Calculated values only: effective electron mass and band gap of 16 crystals that contain potassium, obtained with GPAW 26.7.0 at the GLLB-SC level. All calculations start from structures relaxed with r2SCAN. Mean atomic mass follows from the chemical formula alone and is given for comparison.

\begin{tabular}{lrrrr}
\hline
crystal & structure & electron mass (mₑ) & band gap (eV) & mean atomic mass (u) \\
\hline
KClO3 & Pnma & 3.226 & 8.73 & 25 \\
CsKSnH6O6 & R3 & 0.517 & 6.87 & 26 \\
KSrCO3F & P-6m2 & 0.649 & 8.85 & 29 \\
K2ZrO3 & Pnma & 0.591 & 7.58 & 36 \\
KCdF3 & cubic perovskite & 0.531 & 6.21 & 42 \\
K3BrO & Pm-3m & 0.479 & 4.39 & 43 \\
KYSn2O6 & Amm2 & 0.274 & 3.58 & 46 \\
K2PtC2 & P-3m1 & 0.358 & 2.45 & 59 \\
KBr & rock salt & 0.435 & 8.48 & 60 \\
K4HgP2 & R-3m & 0.381 & 3.05 & 60 \\
K2Hg3Ge2S8 & C2 & 0.437 & 2.71 & 72 \\
K2TeBr6 & Fm-3m & 0.438 & 3.06 & 76 \\
K3Bi & Fm-3m & 0.157 & 1.86 & 82 \\
KI & rock salt & 0.375 & 7.31 & 83 \\
KI & CsCl type & 0.339 & 6.32 & 83 \\
Cs2KInI6 & Fm-3m & 0.412 & 2.71 & 118 \\
\hline
\end{tabular}

Between K3Bi (0.157 mₑ) and KClO3 (3.226 mₑ) lies the whole spread of effective electron mass in this table. Broadly, where the effective electron mass is larger, the mean atomic mass is lower. Not every pair fits. K2TeBr6 has 0.438 mₑ for the effective electron mass and KYSn2O6 has 0.274 mₑ, but the mean atomic mass of K2TeBr6 (76 u) is higher than that of KYSn2O6 (46 u). A further exception: K2Hg3Ge2S8 has the larger effective electron mass (0.437 mₑ against 0.358 mₑ for K2PtC2), but its mean atomic mass (72 u) is higher than the 59 u of K2PtC2.